Table: Poisson's ratio and volume per atom of crystals that contain tellurium

For 8 crystals that contain tellurium, the table lists Poisson's ratio and volume per atom. These are calculated values, obtained with MACE-MPA-0+D3(BJ) in MACE. The mean atomic mass follows from the formula alone and needs no calculation of this kind.

```
crystal            Poisson's ratio  volume per atom (Å³)  mean atomic mass (u)
ScBiTe2S (R3m)                0.27                 27.59                   108
Zn2CdTe3 (Cmc2_1)             0.34                 30.68                   104
Sb2TeSeS (R3m)                0.32                 26.62                    96
Ga3In3TeSe5 (Cm)              0.26                 28.03                    90
Sb8TeSe5S6 (Pm)               0.30                 26.21                    84
Sn4TeS7 (P3m1)                0.24                 23.57                    69
Ga4TeSeS2 (P3m1)              0.25                 23.85                    69
SiTeO4 (Cmmm)                 0.35                 10.99                    37
```

Of all the crystals here, SiTeO4 has the highest Poisson's ratio (0.35) and Sn4TeS7 the lowest (0.24). As far as this table goes, knowing the mean atomic mass of a crystal tells you little about its Poisson's ratio. Averaged over the 5 crystals that contain sulfur, the Poisson's ratio is 0.28. For the others it is 0.32.